The table below gathers 12 elemental crystals and gives their Fermi velocity and density of states near the Fermi level, all calculated with PBE in Elk.

| crystal | structure | mean Fermi velocity (×10⁵ m/s) | DOS within 0.2 eV of the Fermi level (states/eV per atom) |
|---|---|---|---|
| Cu | fcc | 10.7 | 0.308 |
| Ge | I4_1/amd | 12.9 | 0.410 |
| In | I4/mmm | 14.4 | 0.460 |
| S | Pm-3m | 14.7 | 0.466 |
| In | fcc | 13.8 | 0.477 |
| Li | hcp | 7.9 | 0.489 |
| Sn | I4_1/amd | 12.4 | 0.502 |
| Sb | fcc | 13.4 | 0.719 |
| Rh | fcc | 5.9 | 1.365 |
| Ca | I4/mmm | 3.2 | 1.466 |
| Ti | fcc | 3.4 | 1.727 |
| Pt | fcc | 4.1 | 1.897 |

In most cases, the crystals with the higher density of states near the Fermi level turn out to be the ones with the lower Fermi velocity. The comparison between In (fcc) and Cu breaks the pattern. The density of states near the Fermi level is 0.477 states/eV per atom for In (fcc) and 0.308 states/eV per atom for Cu, but the Fermi velocity of In (fcc), 13.8 ×10⁵ m/s, is higher than the 10.7 ×10⁵ m/s found for Cu. Of all the crystals listed, Pt has the highest density of states near the Fermi level, namely 1.897 states/eV per atom, and Cu the lowest, namely 0.308 states/eV per atom.